We look at 10 films that contain zinc. Their ionisation energy and band gap were calculated with HSE03. The code was VASP. The structures used here come from an earlier relaxation with PBEsol.

```
crystal           crystal structure   film  ionisation energy (eV)  band gap (eV)
ZnSnSb2(110)                  I-42d  8.9 Å                    4.74            0.4
MgZnO2(110)                  P4/mmm  8.5 Å                    5.40            2.6
ZnSiAs2(110)                  I-42d  5.9 Å                    5.50            0.4
Zn5TeSe2S2(100)                Imm2  8.0 Å                    5.63            2.3
Zn3CdHgSe5(100)                Imm2  6.2 Å                    5.74            1.9
ZnSiN2(11-20)                   R3m  9.2 Å                    6.04            2.1
ZnHgSe2(11-20)                 P3m1  8.3 Å                    6.07            1.9
Zn2TeS(11-20)                  P3m1  4.0 Å                    6.34            3.7
Zn3BeSeS3(11-20)               P3m1  5.6 Å                    6.58            3.5
CdZnS2(11-20)                  P3m1  3.9 Å                    6.78            3.6
```

The highest ionisation energy in the table belongs to CdZnS2(11-20). The lowest belongs to ZnSnSb2(110). As a rule, a higher ionisation energy comes with a larger band gap. The rule is not strict. The tendency does not hold for ZnHgSe2(11-20) and MgZnO2(110). The ionisation energy is 6.07 eV for ZnHgSe2(11-20) and 5.40 eV for MgZnO2(110). The band gap is 1.9 eV for ZnHgSe2(11-20) and 2.6 eV for MgZnO2(110), so smaller for ZnHgSe2(11-20). 4 crystals here contain sulfur. Their mean ionisation energy is 6.33 eV. For the others, it is 5.58 eV.